**Crystals of three elements: calculated minimum direct gaps**

The table below lists the minimum direct gaps of 8 crystals of three elements, calculated at the PBE level with CP2K 2026.2. Structural relaxation preceded these calculations and was done with PBEsol. The column of mean atomic masses is derived from the formulas and is not a result of the calculations.

| crystal | structure | minimum direct gap (eV) | mean atomic mass (u) |
|---|---|---|---|
| Ga3AlAs4 | P-4m2 | 0.69 | 67 |
| Zr2Pb3S7 | I4/mmm | 0.98 | 86 |
| Cu2GeO2 | C2/c | 1.17 | 46 |
| Sc3AlN4 | R-3m | 1.50 | 27 |
| ScInN2 | P3m1 | 1.50 | 47 |
| Ce2HfO6 | I4/mmm | 2.13 | 62 |
| SrTiO3 | R3m | 2.33 | 37 |
| ScAl3O6 | Pm | 3.37 | 22 |

Of all entries, ScAl3O6 shows the largest minimum direct gap, 3.37 eV, and Ga3AlAs4 the smallest, 0.69 eV. Across the table, the mean atomic mass generally runs opposite to the minimum direct gap: where the minimum direct gap is larger, the mean atomic mass is usually lower. This trend does not hold for every pair, however. Of Ce2HfO6 and Cu2GeO2, Ce2HfO6 has the larger minimum direct gap (2.13 eV against 1.17 eV), yet its mean atomic mass (62 u) is higher than that of Cu2GeO2 (46 u). Averaged over the 4 crystals that contain oxygen, the minimum direct gap is 2.25 eV, compared with 1.17 eV for the others.